**Calculated minimum direct gaps of crystals that contain selenium**

Here we consider 12 crystals that contain selenium and report their minimum direct gaps, which were calculated at the PBE0@PBE level with GPAW 26.7.0. Before these calculations, the crystal structures had been relaxed with PBEsol. The mean atomic mass simply reflects the formula of each crystal and is not a calculated result.

| crystal | mean atomic mass (u) | minimum direct gap (eV) |
|---|---|---|
| SrSe (rock salt) | 83.30 | 4.4 |
| Zn3SeS2 (Imm2) | 56.54 | 3.7 |
| Zn3SeS2 (I-4m2) | 56.54 | 3.7 |
| MgAl2Se4 (spinel) | 56.31 | 3.3 |
| BeCdTeSe (P3m1) | 82.00 | 2.8 |
| NaPdPSe4 (I4/mcm) | 68.04 | 2.8 |
| BaSeS3 (P2_1/m) | 62.50 | 2.5 |
| Zn2Cd4Te5Se (Pmm2) | 108.11 | 2.2 |
| Zn2TeSe (R3m) | 84.33 | 2.1 |
| Cd6TeSe5 (R3) | 99.74 | 2.1 |
| MgPb2TeSe2 (Imm2) | 120.71 | 1.9 |
| Pb5Te2Se3 (C2/m) | 152.81 | 1.3 |

In most cases, a crystal with a larger minimum direct gap than another has a lower mean atomic mass. Among the departures from this tendency is SrSe. Its minimum direct gap of 4.4 eV exceeds the 3.3 eV of MgAl2Se4, whereas its mean atomic mass (83.30 u) is higher than the 56.31 u found for MgAl2Se4. The minimum direct gap ranges from 1.3 eV for Pb5Te2Se3 to 4.4 eV for SrSe. If we separate the 6 crystals that contain tellurium from the rest, their mean minimum direct gap is 2.1 eV, against 3.4 eV for the others.